Elastic constant C44 and shear modulus of crystals that contain arsenic

This table holds elastic constant C44 and shear modulus for 14 crystals that contain arsenic, each obtained from PBEsol calculations run in Quantum ESPRESSO 7.5.

| crystal | structure | C44 (GPa) | shear modulus (GPa) |
|---|---|---|---|
| Li3As | P6_3/mmc | 22.1 | 31.38 |
| AlGa2As2P | I-4m2 | 56.3 | 44.56 |
| B3BiAs2 | P3m1 | 84.6 | 95.80 |
| GaBSbAs | R3m | 48.9 | 58.28 |
| AlGa2AsP2 | P3m1 | 41.5 | 47.29 |
| KAsF6 | R-3 | 6.7 | 2.96 |
| Al4AsP3 | P-4m2 | 57.4 | 44.36 |
| GaIn2AsP2 | P3m1 | 29.2 | 33.28 |
| In4SbAs2P | P-42m | 32.5 | 24.72 |
| Li3As | Fm-3m | 59.8 | 34.55 |
| PbAs2O6 | P-31m | 45.0 | 57.14 |
| Al2GaBiAs2 | I-4m2 | 39.7 | 32.61 |
| VAs | NiAs type | 194.8 | 89.90 |
| Ga2BSbAs2 | I-4m2 | 49.7 | 42.53 |

A higher shear modulus tends to go with a higher elastic constant C44 in this set. Counterexample: PbAs2O6, shear modulus 57.14 GPa, elastic constant C44 45.0 GPa, against Li3As (Fm-3m), shear modulus 34.55 GPa, elastic constant C44 59.8 GPa. The shear modulus is higher for PbAs2O6, the elastic constant C44 lower.